## Computed band gap and effective electron mass: crystals that contain oxygen

We calculated the band gap and effective electron mass for 8 crystals that contain oxygen and collected the results in the table below. The method was optB88-vdW, and the program was VASP. We did not relax the structures in this step. They had already been relaxed with r2SCAN. The mean atomic mass depended only on the formula, so it was not part of the calculated results.

| crystal | structure | band gap (eV) | mean atomic mass (u) | electron mass (mₑ) |
|---|---|---|---|---|
| ScPb2SbO6 | P4/mmm | 2.4 | 67.7 | 0.3 |
| ScInO3 | Cm | 2.5 | 41.6 | 0.3 |
| TaNb2VO10 | Amm2 | 1.9 | 41.3 | 1.2 |
| Al2GaInO6 | Cm | 2.2 | 33.5 | 0.3 |
| NbAl2SbO8 | Cm | 3.1 | 33.1 | 0.6 |
| ScAl4GaIn2O12 | P1 | 2.5 | 32.2 | 0.4 |
| Sc2SiGeO7 | Cm | 4.4 | 27.5 | 2.2 |
| CaMgC2O6 | R-3 | 5.2 | 18.4 | 2.1 |

When we sorted the crystals by effective electron mass, the mean atomic mass mostly went the other way: where the effective electron mass was larger, the mean atomic mass was usually lower. The trend breaks for TaNb2VO10 and ScAl4GaIn2O12. Although the effective electron mass of TaNb2VO10 is larger (1.2 mₑ, compared with 0.4 mₑ for ScAl4GaIn2O12), the mean atomic mass of TaNb2VO10 is higher (41.3 u, compared with 32.2 u). It is worth keeping in mind that these calculations said nothing about whether every crystal here can be made. Some are known only on paper.